### Ionisation energy, surface energy, electron affinity and band gap for a set of films with (100) faces

Listed here are 13 films with (100) faces with their ionisation energy, surface energy, electron affinity and band gap, calculated with r2SCAN+rVV10 in the unnamed plane-wave code.

```
crystal	crystal structure	film	ionisation energy (eV)	surface energy (J/m²)	electron affinity (eV)	band gap (eV)
Sr3SiO(100)	Pnma	3.5 Å	2.545	0.8	2.321	0.2
Ca4As2O(100)	I4/mmm	4.5 Å	3.305	0.9	2.079	1.2
Ca2PtO4(100)	Pbam	5.7 Å	4.110	2.2	3.610	0.5
Bi2SO2(100)	Pnnm	3.8 Å	5.143	0.6	3.139	2.0
KLaTi2O6(100)	I-42m	5.5 Å	5.287	1.1	1.790	3.5
Ga3As2P(100)	I-4m2	8.0 Å	5.301	0.9	4.031	1.3
KLaTiO4(100)	P4/nmm	3.8 Å	5.570	0.9	1.509	4.1
Ca2SnO4(100)	Pbam	11.5 Å	5.823	1.9	3.701	2.1
GaAg2BS4(100)	I-4	8.2 Å	5.997	0.8	3.992	2.0
HfTiO4(100)	C2/m	5.1 Å	6.265	1.3	3.035	3.2
Mg2AlAgS4(100)	I-42m	5.7 Å	6.348	1.0	4.351	2.0
BiVO4(100)	P4/nbm	8.4 Å	7.167	0.5	5.598	1.6
WO3(100)	P4/ncc	5.2 Å	8.686	1.1	5.521	3.2
```

In general, a higher ionisation energy goes with a larger electron affinity, with some exceptions. An exception is KLaTiO4(100). Its ionisation energy is higher than that of Ca2PtO4(100) (5.570 eV against 4.110 eV), but its electron affinity is smaller: 1.509 eV against 3.610 eV. KLaTi2O6(100) and Ga3As2P(100) have nearly the same ionisation energy, 5.287 eV and 5.301 eV. Their electron affinities differ clearly, 1.790 eV against 4.031 eV.